# Crystals of the CsCl type that contain thallium: band gap and lattice parameter a

The table below lists the band gap and lattice parameter a of 6 crystals of the CsCl type that contain thallium, all calculated with PBE in VASP. Band gaps from PBE usually fall short of the measured values.

```
crystal  band gap (eV)  a (Å)
TlCl             2.198  3.897
TlBr             1.998  4.052
TlI              1.818  4.286
CaTl             0.000  3.904
SrTl             0.000  4.121
TlSe             0.000  3.755
```

There's no clear trend linking the band gap to the lattice parameter a among these crystals. TlCl and CaTl have nearly the same lattice parameter a (3.897 Å and 3.904 Å), but clearly different values of band gap: 2.198 eV and 0.000 eV.